This section collects minimum direct gaps for 13 crystals that contain silicon. The values are results of PW91 calculations carried out with FLEUR. Structural relaxation had been done separately, with PBEsol, prior to the calculations reported here. The mean atomic mass listed in the table is not a calculated result. It follows directly from the chemical formula.

```
crystal           mean atomic mass (u)  minimum direct gap (eV)
RuSi (P2_13)                     64.58                      0.3
SiGe3 (P-6m2)                    61.49                      0.3
SiGe2 (Imm2)                     57.78                      1.0
Si3Sn (R3m)                      50.74                      0.4
SiGe (P3m1)                      50.36                      0.8
SiGe (R-3m)                      50.36                      0.5
Si3Ge (R3m)                      39.22                      1.1
SiGeSn2O8 (Pmmm)                 38.84                      1.1
SnSiO4 (P-4m2)                   35.13                      1.8
SnSiO4 (Cmmm)                    35.13                      2.1
Si3N4 (P6_3/m)                   20.04                      4.5
Si3N4 (I-43d)                    20.04                      4.3
Si3N4 (Fd-3m)                    20.04                      3.5
```

The mean minimum direct gap is 0.9 eV for the crystals outside the group of 3 that contain nitrogen, and 4.1 eV within that group. The mean atomic mass and the minimum direct gap tend to move in opposite directions: a higher mean atomic mass usually comes with a smaller minimum direct gap. An exception is found in SiGe2 and SiGe (R-3m). The mean atomic mass is 57.78 u for SiGe2 and 50.36 u for SiGe (R-3m), so SiGe2 has the higher mean atomic mass, while its minimum direct gap, 1.0 eV, is larger than that of SiGe (R-3m), 0.5 eV.